The following table holds the net spin moment per atom and density of 12 crystals that contain strontium. Each value was obtained from a PBEsol calculation in the unnamed plane-wave code.

| crystal | structure | net moment per atom (μB) | density (g/cm³) |
|---|---|---|---|
| Sr2AlFeO6 | P4/mmm | 0.330 | 5.46 |
| SrFeTeO | Cmcm | 0.728 | 5.51 |
| Sr2Mn2ZnAs3 | I4mm | 0.688 | 5.57 |
| Sr3ZrTiRuO9 | P3m1 | 0.133 | 5.72 |
| Sr2TiRuO6 | I4/m | 0.198 | 5.91 |
| Sr2CrMoO6 | Fm-3m | 0.200 | 5.97 |
| SrReF6 | R-3m | 0.375 | 5.98 |
| SrYCoO4 | Cmcm | 0.125 | 6.08 |
| SrReTeO6 | P312 | 0.111 | 6.25 |
| Sr3ZrOsO7 | I4mm | 0.019 | 6.58 |
| Sr2RuPbO6 | P4/mmm | 0.243 | 6.99 |
| Sr2Mn2ZnPb3 | I4mm | 0.821 | 7.36 |

At 0.821 μB, the net spin moment per atom of Sr2Mn2ZnPb3 is the largest in the table. At the other end stands Sr3ZrOsO7, with 0.019 μB. Sorting the crystals by net spin moment per atom leaves their densities without a recognizable pattern. Averaged over the 9 crystals that contain oxygen, the net spin moment per atom is 0.232 μB. For the remaining crystals the mean is 0.628 μB.